With PBE in SIESTA, the densities of states near the Fermi level were calculated for 14 crystals of space group Cm. The results are listed in the table. Unlike the other columns, the mean atomic mass is taken from the formula. No calculation is needed for it.

```
crystal        DOS within 0.2 eV of the Fermi level (states/eV per atom)  mean atomic mass (u)
Sr2Pd3PtAs4                                                        0.434                 98.93
Hf2Ti2CN3                                                          0.364                 63.34
InAlSb2                                                            0.431                 96.33
VW2Si5Ge                                                           0.321                 70.19
BaCaBi2Sb2                                                         0.509                139.81
In3AuSn                                                            0.434                132.03
W2MoN3                                                             0.522                 84.28
Au2As2TeSe2S3                                                      0.399                 92.55
Ba2Ti2N3F3                                                         0.250                 46.94
SiC                                                                0.169                 20.05
Al2Ga2AsN3                                                         0.064                 38.79
Ta2NbV2C5                                                          0.363                 61.67
Ta2NbN3                                                            0.048                 82.80
Si3C2                                                              0.150                 21.66
```

The density of states near the Fermi level and the mean atomic mass tend to rise together. A higher density of states near the Fermi level is mostly found with a higher mean atomic mass. Against this tendency, the mean atomic mass of Ba2Ti2N3F3 (46.94 u) is lower than that of Ta2NbN3 (82.80 u), although Ba2Ti2N3F3 has a higher density of states near the Fermi level (0.250 states/eV per atom against 0.048 states/eV per atom). The same kind of deviation is also seen when W2MoN3 is compared with Sr2Pd3PtAs4. A higher density of states near the Fermi level is computed for W2MoN3 (0.522 states/eV per atom against 0.434 states/eV per atom). Even so, a lower mean atomic mass is computed for W2MoN3 (84.28 u) than for Sr2Pd3PtAs4 (98.93 u). The density of states near the Fermi level ranges from 0.048 states/eV per atom for Ta2NbN3 to 0.522 states/eV per atom for W2MoN3.

It cannot be concluded from calculations of this kind that every crystal listed can be made. Some of them exist only on paper.